Calculation setup: optB86b-vdW, code VASP. The table gives density, formation energy and Young's modulus for 8 crystals that contain germanium. The mean atomic mass is not a calculated result. It follows directly from the formula.

```
crystal      structure  mean atomic mass (u)  density (g/cm³)  formation energy (eV/atom)  Young's modulus (GPa)
TaGe         rock salt                 126.8            11.65                        0.12                  165.0
HfGe         rock salt                 125.6            10.49                       −0.62                  134.2
NbGe         rock salt                  82.8             7.57                       −0.12                  142.3
MoSiGe          P3_212                  65.6             7.55                       −0.25                  308.4
ZrGe         rock salt                  81.9             6.68                       −0.79                  128.2
HgGeS             P3m1                 101.8             6.64                       −0.23                   17.5
SiGe       zinc blende                  50.4             3.81                        0.04                  130.4
KNaAl2Ge2         P4mm                  43.6             3.04                       −0.22                   27.5
```

In most cases, the crystal with the higher density also has the higher Young's modulus. The tendency breaks for HfGe and MoSiGe. Although the density of HfGe (10.49 g/cm³) is higher than that of MoSiGe (7.55 g/cm³), the Young's modulus of HfGe (134.2 GPa) is lower than that of MoSiGe (308.4 GPa). With density at 7.57 g/cm³ and 7.55 g/cm³, NbGe and MoSiGe are almost equal there, yet their Young's modulus differs: 142.3 GPa against 308.4 GPa.